**Crystals that contain yttrium: linear thermal expansion coefficient at 300 K and transverse speed of sound**

For 13 crystals that contain yttrium we ran PBEsol calculations in VASP 6.6.1. The table shows the resulting linear thermal expansion coefficient at 300 K and transverse speed of sound.

```
crystal               linear thermal expansion at 300 K (×10⁻⁶/K)  transverse speed of sound (km/s)
YTaO4 (I4_1/amd)                                                3                               2.6
YGaN2 (P-4m2)                                                   4                               2.5
Y2MgB6 (R-3m)                                                   7                               5.5
YNi2B2C (I4/mmm)                                                7                               3.5
YRu3B2 (P6/mmm)                                                 8                               3.6
YRh (CsCl type)                                                10                               2.1
Y3AgIr2 (P-3m1)                                                10                               2.1
La3YS4 (Pm-3m)                                                 10                               2.8
YAuPb (half-Heusler)                                           11                               1.9
Y2ZnHg (Heusler)                                               12                               2.0
Y3Cu2Au (P-3m1)                                                12                               2.2
Y2ZnCu (Heusler)                                               13                               2.4
YAlAg2 (Heusler)                                               16                               1.7
```

The highest transverse speed of sound in the table belongs to Y2MgB6 (5.5 km/s). The lowest transverse speed of sound belongs to YAlAg2 (1.7 km/s). On the whole, a higher transverse speed of sound goes with a smaller linear thermal expansion coefficient at 300 K in this table. Expect some exceptions. An example that breaks the pattern: YRu3B2 (transverse speed of sound 3.6 km/s, linear thermal expansion coefficient at 300 K 8 ×10⁻⁶/K) and YTaO4 (transverse speed of sound 2.6 km/s, linear thermal expansion coefficient at 300 K 3 ×10⁻⁶/K). Although the transverse speed of sound of YRu3B2 is higher, its linear thermal expansion coefficient at 300 K is larger. We see the same kind of exception with Y2ZnCu and YAuPb. With 2.4 km/s, Y2ZnCu has a higher transverse speed of sound than YAuPb at 1.9 km/s, but Y2ZnCu has a linear thermal expansion coefficient at 300 K of 13 ×10⁻⁶/K, which is larger than the 11 ×10⁻⁶/K found for YAuPb.